## Table of volume per atom, formation energy and density: crystals that contain germanium

The table below lists the volume per atom, formation energy and density of 8 crystals that contain germanium, all calculated with optB88-vdW in SIESTA.

```
crystal       structure  volume per atom (Å³)  formation energy (eV/atom)  density (g/cm³)
Si2GeN4              Pm                11.442                       −0.92            3.832
Zn2CdGeSn2O8       C2/m                13.353                       −1.61            6.051
Ni2GeP            P-6m2                13.480                       −0.28            6.805
Ti3Co3SiGe2         P-6                13.603                       −0.62            6.697
Ni3PtSi2Ge2          Pm                14.100                       −0.36            8.429
PtGe               Pnma                17.253                       −0.38           12.883
GeTe          rock salt                28.494                       −0.12            5.834
Ge2Bi4Te5Se3        R3m                31.042                       −0.06            7.092
```

Of all entries, Ge2Bi4Te5Se3 shows the highest formation energy (−0.06 eV/atom). At the other end stands Zn2CdGeSn2O8, with −1.61 eV/atom. In general, the formation energy rises with the volume per atom, though not in every case. A case that does not fit is the comparison of PtGe (volume per atom 17.253 Å³, formation energy −0.38 eV/atom) with Ni2GeP (volume per atom 13.480 Å³, formation energy −0.28 eV/atom), where the larger volume per atom is accompanied by a lower formation energy. It should be kept in mind that these calculations do not establish whether each crystal can be made. Some of the crystals exist only on paper.